Mean nearest-neighbour distance, band gap and interlayer binding energy of sheets that contain selenium

The following table collects mean nearest-neighbour distance, band gap and interlayer binding energy for 11 sheets that contain selenium. These are calculated values, obtained with PBE+D3(BJ) using VASP.

```
crystal                       form  mean nearest-neighbour distance (Å)  band gap (eV)  binding energy of the two layers (J/m²)
InBiTe2Se  turned 180°, Te over Se                                2.959           0.36                                    0.390
BiSbSe3    turned 180°, Se over Sb                                2.860           0.40                                    0.381
Sb2TeSeS      parallel, Te over Se                                2.856           0.32                                    0.407
HfTeSe        parallel, Te over Te                                2.735           0.00                                    0.441
GaInTeSe   turned 180°, Te over Se                                2.647           1.14                                    0.188
Al2TeSe       parallel, Se over Al                                2.549           1.34                                    0.278
Pt2TeSe    turned 180°, Se over Te                                2.531           0.00                                    0.686
GaInSeS       parallel, Se over Ga                                2.511           1.13                                    0.285
NbSeS         parallel, Se over Nb                                2.510           0.00                                    0.536
TiSeS      turned 180°, Se over Se                                2.452           0.00                                    0.477
PtSeS          parallel, S over Se                                2.442           0.89                                    0.283
```

In this table the interlayer binding energy and the mean nearest-neighbour distance show no clear relation to each other. Of all the crystals listed, InBiTe2Se has the largest mean nearest-neighbour distance, at 2.959 Å. The smallest mean nearest-neighbour distance belongs to PtSeS, at 2.442 Å.